Calculated work function and density of states near the Fermi level of films with (11-20) faces

Using LDA in VASP 6.6.1, we obtained the work function and density of states near the Fermi level of 15 films with (11-20) faces. The table shows them. All geometries had been optimized with PBEsol before this work.

```
crystal         crystal structure    film  work function (eV)  DOS within 0.2 eV of the Fermi level (states/eV per atom)
Ni(11-20)                     hcp   4.9 Å               4.867                                                      2.122
CoNi(11-20)               WC type   4.9 Å               4.788                                                      1.568
HfTiC(11-20)                  R3m   4.7 Å               3.565                                                      1.098
TiS(11-20)                WC type   8.1 Å               3.945                                                      0.971
MoP(11-20)                WC type   8.0 Å               4.775                                                      0.942
TiSnSe(11-20)                P3m1   8.4 Å               4.673                                                      0.869
MoN(11-20)                WC type  10.0 Å               4.601                                                      0.560
In2Bi(11-20)                P-6m2   5.4 Å               4.215                                                      0.456
Ba2N(11-20)                  R-3m   9.9 Å               2.333                                                      0.455
TaP(11-20)                WC type  11.5 Å               4.440                                                      0.450
PtTeSe(11-20)                P3m1   5.9 Å               5.347                                                      0.345
Li5In4(11-20)               P-3m1   9.4 Å               4.050                                                      0.336
Al2PN(11-20)                 R-3m   4.7 Å               4.980                                                      0.317
ZnSnTeC(11-20)                R3m   5.6 Å               4.287                                                      0.241
Si2GeC(11-20)                P3m1   3.4 Å               4.718                                                      0.111
```

The density of states near the Fermi level ranges from 0.111 states/eV per atom for Si2GeC(11-20) to 2.122 states/eV per atom for Ni(11-20). The density of states near the Fermi level does not follow the work function in any clear way here.